## Computed substitution energy and density of states near the Fermi level across carbon-doped crystals that contain nitrogen

For this screening we calculated the substitution energy and density of states near the Fermi level of 11 carbon-doped crystals that contain nitrogen using PBEsol as implemented in VASP, and the results are collected in the table.

| crystal | crystal structure | defect | substitution energy (eV) | DOS within 0.4 eV of the Fermi level (states/eV per atom) |
|---|---|---|---|---|
| ScTaN2 | P6_3/mmc | C-doped, cell of 32 atoms | 2.29 | 0.15 |
| HfN | zinc blende | C-doped, cell of 32 atoms | 2.11 | 0.33 |
| Ti2BrN | P-6m2 | C-doped, −1% biaxial strain in the (0001) plane, cell of 36 atoms | 1.90 | 0.59 |
| Hf8N5 | P-4m2 | C-doped, cell of 26 atoms | 1.88 | 0.43 |
| Zr2NbN3 | P-3m1 | C-doped, cell of 24 atoms | 1.84 | 0.35 |
| Zr4HfN5 | Immm | C-doped, cell of 30 atoms | 1.81 | 0.31 |
| Zr2HfNbN4 | P-6m2 | C-doped, cell of 32 atoms | 1.63 | 0.31 |
| Ti3InN4 | Pm-3m | C-doped, cell of 32 atoms | 1.52 | 0.43 |
| ZrHf3N4 | Pm-3m | C-doped, cell of 32 atoms | 1.42 | 0.29 |
| TaNb2N3 | Cmcm | C-doped, cell of 24 atoms | 1.25 | 0.25 |
| Co3CuN | Pm-3m | C-doped, cell of 40 atoms | 0.96 | 1.13 |

The highest substitution energy belongs to C-doped ScTaN2 and the lowest substitution energy to C-doped Co3CuN, with 2.29 eV and 0.96 eV respectively. Across this set, knowing the density of states near the Fermi level of a crystal says little about its substitution energy.

Each defect is neutral, and any atom added or removed is exchanged with its pure element.